The calculations used PBEsol in the unnamed plane-wave code and cover 11 point defects in crystals that contain arsenic. For each, the table gives the density of states near the Fermi level, change in volume per atom and distance to the site's neighbours.

```
crystal,crystal structure,defect,DOS within 0.4 eV of the Fermi level (states/eV per atom),change in volume (%),mean distance to neighbours (Å)
ZrNi4As2,P4_2/mnm,12.5% Al,0.567,2.70,2.498
Ga4In2Sb5As,Pm,"Pb-doped, cell of 24 atoms",0.142,1.62,2.876
SrCuAs,P6_3/mmc,4.17% Sn,0.129,0.83,2.541
AlGa3AsN3,P3m1,16.7% C,0.128,0.48,1.994
NiPtAs4,P2_1/c,"Ge-doped, cell of 24 atoms",0.249,0.05,2.456
GaIn3Sb2As2,Pm,25% Sn,0.386,0.04,2.876
In8As5N3,I-4m2,"Ge-doped, cell of 32 atoms",0.236,-0.03,2.621
InMo6As,Pm-3,"Hg-doped, cell of 32 atoms",0.524,-0.04,2.800
TiAs,NiAs type,"Cr-doped, −0.8% biaxial strain in the (0001) plane, cell of 36 atoms",0.765,-0.39,2.523
In5As3N2,R3m,"Fe-doped, cell of 30 atoms",0.244,-2.15,2.153
SrNiAgAs2,I-4m2,"25% P, +2% biaxial strain in the (001) plane",0.360,-2.23,2.378
```

For the 3 crystals that contain nitrogen, the mean distance to the site's neighbours is 2.256 Å. The remaining crystals average 2.619 Å. No consistent trend connects the change in volume per atom with the distance to the site's neighbours in this table.